The table below lists the densities of states near the Fermi level of 7 crystals that contain carbon, calculated with PBE in CP2K. Relaxation of the crystal structures had been carried out with PBEsol beforehand. Unlike the other columns, the mean atomic mass is taken from the formula rather than calculated.

```
crystal    structure  mean atomic mass (u)  DOS within 0.2 eV of the Fermi level (states/eV per atom)
Si4GeSnC4       Imm2                 35.17                                                       0.14
TaNb2CN2       P-6m2                 67.80                                                       0.39
TiTaWC3         P3m1                 74.78                                                       0.34
Ta3NbC4       P4/mmm                 85.47                                                       0.30
Hf4Al2CN       P-3m1                 99.24                                                       0.35
Hf4CN2         I-4m2                107.71                                                       0.56
Ta2C       CdI2 type                124.64                                                       0.23
```

At the top of the density of states near the Fermi level range sits Hf4CN2 with 0.56 states/eV per atom. At the bottom is Si4GeSnC4 with 0.14 states/eV per atom. No clear relation between density of states near the Fermi level and mean atomic mass shows up in this table. Splitting the table, the 3 crystals that contain nitrogen average 0.43 states/eV per atom in density of states near the Fermi level, while the remaining ones average 0.25 states/eV per atom.